For 14 crystals of space group P-62m, the mean nearest-neighbour distances given below were calculated with PBEsol using GPAW. Mean atomic masses in the table follow from the formulas and are not outputs of the calculations.

| crystal | mean atomic mass (u) | mean nearest-neighbour distance (Å) |
|---|---|---|
| ZrHfAl2Au2 | 119.60 | 2.68 |
| Zr6FeTe2 | 95.38 | 2.78 |
| Ta3V7Ge6 | 83.45 | 2.51 |
| NaSrSb | 77.46 | 3.23 |
| Zr3Al3Ag2Pd | 75.20 | 2.67 |
| CaAgAs | 74.29 | 2.80 |
| Na5LiTe6 | 73.96 | 3.08 |
| Ta3V7Si6 | 66.75 | 2.48 |
| ScZnGe | 60.99 | 2.61 |
| Ta3V7C6 | 60.72 | 2.19 |
| NbN | 53.46 | 2.07 |
| Na5LiSe6 | 49.64 | 2.70 |
| K5LiSe3 | 48.82 | 2.91 |
| Mg5Zn | 31.15 | 3.01 |

NaSrSb shows the largest mean nearest-neighbour distance in the table (3.23 Å), while NbN shows the smallest mean nearest-neighbour distance (2.07 Å). Across the table, the mean atomic mass and the mean nearest-neighbour distance vary without a recognizable connection. Along the series Ta3V7C6 2.19 Å, Ta3V7Si6 2.48 Å, Ta3V7Ge6 2.51 Å, in which a single element descends one group, each step gives a higher value of the mean nearest-neighbour distance.